# Films that contain strontium: electron affinity and band gap

The electron affinity and band gap shown here were calculated for 10 films that contain strontium with VASP 6.6.1 at the PBEsol level.

| crystal | crystal structure | film | electron affinity (eV) | band gap (eV) |
|---|---|---|---|---|
| SrCaF4(101) | P4/mmm | 9.7 Å | 1.329 | 6.5 |
| SrWO4(001) | I4_1/a | 11.8 Å | 2.840 | 4.4 |
| SrCd2As2(10-11) | P-3m1 | 3.4 Å | 3.190 | 0.8 |
| Sr2PdO3(001) | Immm | 12.7 Å | 2.529 | 0.3 |
| Sr3Zn2S5(001) | – | 15 Å, Zn at the surface | 6.240 | 0.3 |
| SrCd2Sb2(11-20) | – | 9 Å, Sb at the surface | 3.293 | 0.7 |
| SrS(110) | – | 8 Å, Sr at the surface | 1.940 | 2.3 |
| SrCa2F6(100) | I4/mmm | 5.9 Å | 1.008 | 5.4 |
| BaSrCl4(101) | P4/mmm | 4.1 Å | 2.026 | 5.0 |
| Sr3Pb2S5(001) | – | 15 Å, Pb at the surface | 3.417 | 1.2 |

A larger band gap tends to come with a smaller electron affinity. Compare Sr3Pb2S5(001) and Sr2PdO3(001). With 1.2 eV, the band gap of Sr3Pb2S5(001) is larger than the 0.3 eV of Sr2PdO3(001), yet its electron affinity, 3.417 eV, is larger than 2.529 eV. Averaged over the 3 crystals that contain sulfur, the electron affinity is 3.866 eV. For the remaining crystals it is 2.316 eV. At 6.240 eV, the electron affinity of Sr3Zn2S5(001) is the largest in the table. At 1.008 eV, that of SrCa2F6(100) is the smallest.